The table lists the distance to the site's neighbours and change in volume per atom of 12 point defects in crystals that contain silver, calculated with PET-OMAD-S in UPET.

| crystal | crystal structure | defect | mean distance to neighbours (Å) | change in volume (%) |
|---|---|---|---|---|
| Al4Ag | P-6m2 | 16.7% Pb | 3.194 | 4.5 |
| Mg4CdAg5 | P4/mmm | 25% In | 2.937 | 2.2 |
| Ag3Au3Sn2 | P-6m2 | 25% Bi | 3.015 | 2.0 |
| K2Ag8Te3Se3 | Pmm2 | Rb-doped, cell of 32 atoms | 3.914 | 0.8 |
| AlCu3Ag4 | Pmm2 | 6.25% Cd | 2.807 | 0.6 |
| ZrAg | R-3m | Hf-doped, cell of 32 atoms | 2.996 | -0.1 |
| TaAgS3 | Cmcm | 5.56% P | 2.449 | -0.1 |
| Lu2TlAg | Heusler | 12.5% Au | 3.078 | -0.1 |
| LiAg3 | P6_3/mmc | 25% Zn, +3% biaxial strain in the (0001) plane | 2.844 | -0.3 |
| AgPt | WC type | 12.5% Ni | 2.769 | -1.7 |
| VAg3Te4 | P-43m | 25% Bi | 2.742 | -2.1 |
| CuAgSn | I4/mmm | 25% Zn | 2.725 | -3.6 |

The largest change in volume per atom in the table belongs to Al4Ag with 16.7% Pb, at 4.5 %, and the smallest change in volume per atom to CuAgSn with 25% Zn, at -3.6 %. A larger change in volume per atom generally goes with a larger distance to the site's neighbours, although not in every case. A departure from this pattern appears for Mg4CdAg5 with 25% In and Lu2TlAg with 12.5% Au. The change in volume per atom is larger for Mg4CdAg5 with 25% In (2.2 %) than for Lu2TlAg with 12.5% Au (-0.1 %), yet the distance to the site's neighbours is smaller for Mg4CdAg5 with 25% In (2.937 Å) than for Lu2TlAg with 12.5% Au (3.078 Å). A further exception is found for TaAgS3 with 5.56% P relative to AgPt with 12.5% Ni. Its change in volume per atom of -0.1 % is larger than the value of -1.7 % for AgPt with 12.5% Ni. Its distance to the site's neighbours, however, is smaller, at 2.449 Å compared with 2.769 Å.